The distance to the site's neighbours and change in volume per atom of point defects in crystals that contain silicon

For this exercise, the distance to the site's neighbours and change in volume per atom of 14 point defects in crystals that contain silicon were calculated with LAK, using VASP 6.6.1, and collected in the table below.

<table>
<tr><th>crystal</th><th>crystal structure</th><th>defect</th><th>mean distance to neighbours (Å)</th><th>change in volume (%)</th></tr>
<tr><td>Ni7Si4</td><td>P-6m2</td><td>25% Ga</td><td>2.52</td><td>3.04</td></tr>
<tr><td>SiSn</td><td>Cm</td><td>25% Ga</td><td>2.53</td><td>−6.01</td></tr>
<tr><td>ZrTiSi4</td><td>F222</td><td>25% Hf</td><td>2.76</td><td>−0.55</td></tr>
<tr><td>Mg2Si</td><td>antifluorite</td><td>In-doped, cell of 24 atoms</td><td>2.78</td><td>1.24</td></tr>
<tr><td>Si2Ge2SnC</td><td>P3m1</td><td>25% Ga</td><td>2.49</td><td>1.33</td></tr>
<tr><td>CoNi3Si8</td><td>Pm-3m</td><td>Fe-doped, cell of 48 atoms</td><td>2.31</td><td>−0.28</td></tr>
<tr><td>SiGeSn2</td><td>P-4m2</td><td>25% Sb</td><td>2.89</td><td>4.49</td></tr>
<tr><td>CoNiSiGe</td><td>Pmm2</td><td>25% Cu</td><td>2.47</td><td>1.68</td></tr>
<tr><td>Si2Ge3Sn</td><td>P3m1</td><td>Bi-doped, cell of 24 atoms</td><td>2.79</td><td>4.50</td></tr>
<tr><td>LaSi</td><td>Cmcm</td><td>25% Zr</td><td>3.36</td><td>−7.29</td></tr>
<tr><td>Co3PdSi4</td><td>R3</td><td>25% Ga</td><td>2.66</td><td>3.42</td></tr>
<tr><td>Si4GeSn3</td><td>P-43m</td><td>25% Ga</td><td>2.64</td><td>2.39</td></tr>
<tr><td>HfTaPd2Si4</td><td>Pm</td><td>25% Pt, −1% biaxial strain in the (100) plane</td><td>2.62</td><td>0.06</td></tr>
<tr><td>Pd4Si3Ge</td><td>Pm</td><td>16.7% Sb, −3% biaxial strain in the (010) plane</td><td>2.76</td><td>4.46</td></tr>
</table>

Reading down the column, we found the largest distance to the site's neighbours for LaSi with 25% Zr (3.36 Å) and the smallest distance to the site's neighbours for Fe-doped CoNi3Si8 (2.31 Å). The change in volume per atom did not follow the distance to the site's neighbours in any clear way here.

Taking only the 3 crystals that contain nickel, we obtained a mean distance to the site's neighbours of 2.43 Å, compared with 2.75 Å for all others. For SiSn with 25% Ga and Si2Ge2SnC with 25% Ga, the distance to the site's neighbours hardly differed (2.53 Å against 2.49 Å), yet the change in volume per atom was −6.01 % for the first and 1.33 % for the second.